## Maximum zone-centre phonon frequency without LO shift and volume per atom across crystals that contain silicon

Table of maximum zone-centre phonon frequency without LO shift and volume per atom for 9 crystals that contain silicon. The calculations were done in VASP with PBE. Expect slightly too low densities here, since PBE usually gives volumes slightly larger than measured.

```json
[
  {"crystal": "SiC3 (P3m1)", "max. phonon at Γ, no LO shift (cm⁻¹)": 1090, "volume per atom (Å³)": 8.187},
  {"crystal": "ZrSiO4 (P6_3mc)", "max. phonon at Γ, no LO shift (cm⁻¹)": 1087, "volume per atom (Å³)": 23.764},
  {"crystal": "SiC (R-3m)", "max. phonon at Γ, no LO shift (cm⁻¹)": 876, "volume per atom (Å³)": 11.091},
  {"crystal": "HfSi3O8 (P2)", "max. phonon at Γ, no LO shift (cm⁻¹)": 860, "volume per atom (Å³)": 8.928},
  {"crystal": "MoSi3C4 (P3m1)", "max. phonon at Γ, no LO shift (cm⁻¹)": 817, "volume per atom (Å³)": 11.111},
  {"crystal": "Si3Pb2C5 (C2)", "max. phonon at Γ, no LO shift (cm⁻¹)": 794, "volume per atom (Å³)": 13.213},
  {"crystal": "Si14GePb (P-42m)", "max. phonon at Γ, no LO shift (cm⁻¹)": 476, "volume per atom (Å³)": 21.615},
  {"crystal": "BaSi2 (CdI2 type)", "max. phonon at Γ, no LO shift (cm⁻¹)": 390, "volume per atom (Å³)": 25.535},
  {"crystal": "ZnAg2SiSe4 (I-4)", "max. phonon at Γ, no LO shift (cm⁻¹)": 372, "volume per atom (Å³)": 24.876}
]
```

The maximum zone-centre phonon frequency without LO shift of SiC3 is highest in the table at 1090 cm⁻¹, while that of ZnAg2SiSe4 is lowest at 372 cm⁻¹. Roughly speaking, volume per atom runs against maximum zone-centre phonon frequency without LO shift: a higher maximum zone-centre phonon frequency without LO shift mostly goes with a smaller volume per atom. Compare ZrSiO4 with MoSi3C4: maximum zone-centre phonon frequency without LO shift is 1087 cm⁻¹ and 817 cm⁻¹, volume per atom is 23.764 Å³ and 11.111 Å³. So ZrSiO4 has the higher maximum zone-centre phonon frequency without LO shift but the larger volume per atom. The maximum zone-centre phonon frequency without LO shift of SiC3 (1090 cm⁻¹) is almost that of ZrSiO4 (1087 cm⁻¹), while the volume per atom is 8.187 Å³ for SiC3 and 23.764 Å³ for ZrSiO4.